**Computed formation energy and lattice parameter a for a set of crystals of space group P3_121**

Using SevenNet at the SevenNet-0 level, the formation energy and lattice parameter a were computed for 9 crystals of space group P3_121, and the table below reports them. While the other values are calculated, the mean atomic mass is simply obtained from the chemical formula.

| crystal | formation energy (eV/atom) | mean atomic mass (u) | a (Å) |
|---|---|---|---|
| TiO2 | -3.0472 | 27 | 5.6589 |
| AlSbO4 | -1.9317 | 35 | 5.2991 |
| BSbO4 | -1.6467 | 33 | 4.7805 |
| GaAsO4 | -1.5145 | 35 | 5.1077 |
| GaSbO4 | -1.4346 | 43 | 5.2551 |
| BAsO4 | -1.6692 | 25 | 4.6298 |
| GeO2 | -1.6656 | 35 | 5.0810 |
| GeSe2 | -0.2249 | 77 | 6.2945 |
| BPO4 | -2.3110 | 18 | 4.5405 |

Of the crystals in the table, GeSe2 has the largest lattice parameter a, at 6.2945 Å, and BPO4 the smallest lattice parameter a, at 4.5405 Å. For most pairs of crystals in the table, the one whose lattice parameter a is larger also has the higher mean atomic mass. The tendency does not hold for TiO2 and GaAsO4. Here the crystal with the larger lattice parameter a is TiO2 (5.6589 Å against 5.1077 Å), but the mean atomic mass of TiO2 (27 u) is lower than that of GaAsO4 (35 u).